**Calculated density, formation energy and mean nearest-neighbour distance of crystals of space group P-6m2**

Here we present density, formation energy and mean nearest-neighbour distance for 9 crystals of space group P-6m2, all calculated with r2SCAN in the unnamed plane-wave code.

| crystal | density (g/cm³) | formation energy (eV/atom) | mean nearest-neighbour distance (Å) |
|---|---|---|---|
| Y2Sc2Si3 | 3.282 | −0.472 | 2.6487 |
| BaSrNi2S6 | 4.225 | −1.082 | 2.4727 |
| Al3Cd | 4.567 | 0.095 | 2.8329 |
| Lu2GaP3 | 7.059 | −0.975 | 2.7019 |
| ZrCo6Si3Ge3 | 7.707 | −0.295 | 2.3777 |
| ZrNb5N6 | 8.156 | −1.395 | 2.2113 |
| TaNbB2 | 8.391 | −0.190 | 2.2235 |
| HfTaN2 | 14.556 | −1.526 | 2.2186 |
| TaRuWC | 14.922 | −0.224 | 2.2863 |

Crystals with a larger mean nearest-neighbour distance tend to have a lower density. TaRuWC and ZrNb5N6 go against this trend: TaRuWC has the larger mean nearest-neighbour distance of the two (2.2863 Å against 2.2113 Å), yet its density is higher (14.922 g/cm³ against 8.156 g/cm³). Among these crystals, TaRuWC has the highest density (14.922 g/cm³) and Y2Sc2Si3 the lowest (3.282 g/cm³).

Not all of these crystals are known to be makeable, since calculations of this kind cannot show that, and some exist only on paper.